Results for point defects in crystals that contain aluminium: outward shift of the neighbours and maximum shift of a host atom

For 12 point defects in crystals that contain aluminium, the table gives the outward shift of the neighbours and maximum shift of a host atom as calculated with PET-MAD-S 1.6 in UPET.

| crystal | crystal structure | defect | mean outward shift of neighbours (Å) | max. shift of a host atom (Å) |
|---|---|---|---|---|
| Al3Pt2 | P-3m1 | Pt-on-Al antisite (6-fold site), −0.8% biaxial strain in the (0001) plane, cell of 45 atoms | 0.1 | 0.107 |
| HfNbAl6 | C2/m | Nb-on-Hf antisite, cell of 48 atoms | 0.0 | 0.039 |
| AlGa2P3 | P3m1 | P-on-Al antisite, cell of 54 atoms | -0.1 | 0.103 |
| Al3Cu2 | P-3m1 | Cu vacancy, cell of 29 atoms | -0.1 | 0.161 |
| HfNbAlC | P-3m1 | Hf-on-Nb antisite, cell of 32 atoms | 0.0 | 0.119 |
| HfAl2W3C2 | P3m1 | W-on-Hf antisite, cell of 32 atoms | 0.0 | 0.111 |
| MgAl3 | Cmmm | Al vacancy (next to 8 Al and 4 Mg), cell of 31 atoms | 0.0 | 0.079 |
| Al5GaAs3P3 | P3m1 | As-on-P antisite (site 3 of 3), cell of 48 atoms | 0.0 | 0.058 |
| Al10WMo | P312 | W-on-Al antisite (site 5 of 5), cell of 36 atoms | 0.0 | 0.053 |
| AlGaInSb2As | Pm | Sb-on-Ga antisite (site 1 of 2), cell of 24 atoms | 0.2 | 0.255 |
| AlCu | C2/m | Al vacancy (next to 6 Al and 6 Cu), cell of 29 atoms | 0.0 | 0.133 |
| AlGaInSb3 | P3m1 | Ga-on-Al antisite, cell of 24 atoms | 0.0 | 0.011 |

The table shows no clear relation between maximum shift of a host atom and outward shift of the neighbours.